**Ionisation energy, band gap and electron affinity of films with (11-20) faces: calculated values**

The table lists the ionisation energy, band gap and electron affinity of 9 films with (11-20) faces, calculated with r2SCAN in the unnamed code.

```
crystal            crystal structure                     film  ionisation energy (eV)  band gap (eV)  electron affinity (eV)
Si2GeSn(11-20)                   R3m          8.3 Å, H-capped                     4.7          1.432                     3.3
La2MgHfO6(11-20)                 R-3                    5.7 Å                     5.7          4.084                     1.7
BaAgP(11-20)                P6_3/mmc                   11.1 Å                     3.4          0.524                     2.9
Al6GaIn2N9(11-20)                  –  10 Å, Ga at the surface                     5.6          1.802                     3.8
Sc2AlCu3O6(11-20)                  –  10 Å, Al at the surface                     5.2          2.498                     2.8
Ge3Sn(11-20)                    P3m1          6.2 Å, H-capped                     5.1          2.016                     3.1
RbBrO3(11-20)                    R3m                    6.1 Å                     6.9          4.981                     1.9
Si(11-20)                   P6_3/mmc         15.3 Å, H-capped                     4.6          1.113                     3.5
AlBN2(11-20)                     R3m                    8.5 Å                     5.2          3.022                     2.2
```

Crystals with a larger band gap mostly have a higher ionisation energy as well. Compare Sc2AlCu3O6(11-20) and Al6GaIn2N9(11-20). The band gap is 2.498 eV for Sc2AlCu3O6(11-20) and 1.802 eV for Al6GaIn2N9(11-20), and the ionisation energy is 5.2 eV for Sc2AlCu3O6(11-20) and 5.6 eV for Al6GaIn2N9(11-20). The crystal with the larger band gap thus has the lower ionisation energy, against the tendency. The extremes of band gap are 4.981 eV for RbBrO3(11-20) and 0.524 eV for BaAgP(11-20).